# Crystals that contain zinc compared by band gaps

For 9 crystals that contain zinc, the band gaps were calculated with VASP at the r2SCAN level and are given in the table. All structures used here had previously been relaxed with PBE. The mean atomic mass depends only on the formula and is therefore not a calculated result.

| crystal | structure | band gap (eV) | mean atomic mass (u) |
|---|---|---|---|
| ZnGaHgSb2 | P2/m | 0.000 | 115.84 |
| LuZnTlC2 | P-4m2 | 0.000 | 93.75 |
| ZnPbS2 | R3m | 0.930 | 84.17 |
| Zn4CdSe5 | I-4m2 | 1.460 | 76.88 |
| Ti2ZnCdSe2C2 | Pmm2 | 0.000 | 56.94 |
| ZnCdO2 | Pmn2_1 | 0.485 | 52.45 |
| ZnS | R3m | 2.593 | 48.72 |
| Mg3Zn2O5 | I4/mmm | 2.669 | 28.37 |
| ZnSiO3 | R-3 | 4.283 | 28.29 |

- The mean band gap is 2.479 eV for the 3 crystals that contain oxygen and 0.831 eV for all other crystals in the table.
- A larger band gap usually goes together with a lower mean atomic mass in this table.
- ZnPbS2 has a larger band gap than Ti2ZnCdSe2C2 (0.930 eV against 0.000 eV), but its mean atomic mass is higher (84.17 u against 56.94 u).